The table lists the change in volume per atom and distance to the site's neighbours of 8 point defects in crystals that contain mercury, calculated with PBEsol in Quantum ESPRESSO.

<table>
<tr><th>crystal</th><th>crystal structure</th><th>defect</th><th>change in volume (%)</th><th>mean distance to neighbours (Å)</th></tr>
<tr><td>Cd3HgS4</td><td>P-43m</td><td>Cu-doped, cell of 32 atoms</td><td>-2.5</td><td>2.2741</td></tr>
<tr><td>Cr2HgS4</td><td>spinel</td><td>Cu-doped, cell of 28 atoms</td><td>-3.5</td><td>2.2928</td></tr>
<tr><td>ZnHgSe2</td><td>R3m</td><td>25% Ga, −1% biaxial strain in the (0001) plane</td><td>-0.2</td><td>2.5092</td></tr>
<tr><td>Zn2Hg2SeS3</td><td>P3m1</td><td>Sb-doped, cell of 32 atoms</td><td>1.7</td><td>2.5692</td></tr>
<tr><td>HgCdTe2</td><td>P3m1</td><td>Al-doped, cell of 36 atoms</td><td>-0.4</td><td>2.6553</td></tr>
<tr><td>HgCdSe2</td><td>P-4m2</td><td>25% Bi</td><td>6.5</td><td>2.8237</td></tr>
<tr><td>Cd2Hg5Te7</td><td>R3m</td><td>6.67% In</td><td>0.6</td><td>2.8423</td></tr>
<tr><td>CdHg4Te5</td><td>I-4m2</td><td>25% In</td><td>3.0</td><td>2.8716</td></tr>
</table>

Of all crystals listed, CdHg4Te5 with 25% In has the largest distance to the site's neighbours (2.8716 Å), while Cu-doped Cd3HgS4 has the smallest distance to the site's neighbours (2.2741 Å). The distance to the site's neighbours mostly increases with the change in volume per atom, so a larger change in volume per atom usually means a larger distance to the site's neighbours. The tendency does not hold for Cu-doped Cd3HgS4 and Cu-doped Cr2HgS4. Although Cu-doped Cd3HgS4 has a larger change in volume per atom, -2.5 % compared with -3.5 %, its distance to the site's neighbours of 2.2741 Å is smaller than the 2.2928 Å of Cu-doped Cr2HgS4. A mean distance to the site's neighbours of 2.3787 Å is found for the 3 crystals that contain sulfur, while the other crystals average 2.7404 Å.